**Calculated maximum atomic spin moment and density of states near the Fermi level of point defects in crystals that contain cobalt**

The following table gives the maximum atomic spin moment and density of states near the Fermi level of 7 point defects in crystals that contain cobalt, as calculated in SIESTA with WC. The calculations were performed on crystal structures previously relaxed with r2SCAN.

<table>
<tr><th>crystal</th><th>crystal structure</th><th>defect</th><th>max. spin moment of an atom (μB)</th><th>DOS within 0.4 eV of the Fermi level (states/eV per atom)</th></tr>
<tr><td>CoCu2Ag</td><td>P3m1</td><td>25% Fe</td><td>2.98</td><td>0.68</td></tr>
<tr><td>FeCo4Ni4</td><td>I4/mmm</td><td>Pt-doped, cell of 27 atoms</td><td>2.74</td><td>1.10</td></tr>
<tr><td>CoPtO2</td><td>R-3m</td><td>14.3% Ni</td><td>1.01</td><td>0.38</td></tr>
<tr><td>FeCo2NiB4</td><td>Amm2</td><td>N interstitial, cell of 25 atoms</td><td>1.01</td><td>0.50</td></tr>
<tr><td>Y2CoRu3</td><td>R-3m</td><td>25% Hf</td><td>0.82</td><td>1.13</td></tr>
<tr><td>Cs2CoF6</td><td>Fm-3m</td><td>Ni-doped, cell of 36 atoms</td><td>0.80</td><td>0.37</td></tr>
<tr><td>Co3Sn2S2</td><td>R-3m</td><td>S vacancy, cell of 27 atoms</td><td>0.78</td><td>0.69</td></tr>
</table>

No consistent pattern links the density of states near the Fermi level to the maximum atomic spin moment here.